The volumes per atom shown here for 12 crystals of space group P3m1 come from PET-OMat-S calculations run in UPET. The mean atomic mass is not a calculated result but follows from the formula.

```
crystal      volume per atom (Å³)  mean atomic mass (u)
Mg4TeS3                      25.6                    40
HfSi7C8                      11.2                    29
W4MoAs4C                     15.1                   114
AlPt                         15.5                   111
Cu5Au4Sn3                    17.2                   122
ScGaBN3                      10.8                    28
MoSiC2                       11.6                    37
VMoP2                        13.9                    52
Cd3Se2S                      28.6                    88
LuAl3N4                      12.1                    39
Ti2Ta3Nb3C4                  13.9                    80
Sc2InN3                      15.1                    41
```

The table shows a tendency for a higher mean atomic mass to go along with a larger volume per atom. One exception is W4MoAs4C: its mean atomic mass is higher than that of Mg4TeS3 (114 u against 40 u), yet its volume per atom is smaller (15.1 Å³ against 25.6 Å³). Of all entries, Cd3Se2S has the largest volume per atom, at 28.6 Å³, and ScGaBN3 the smallest, at 10.8 Å³.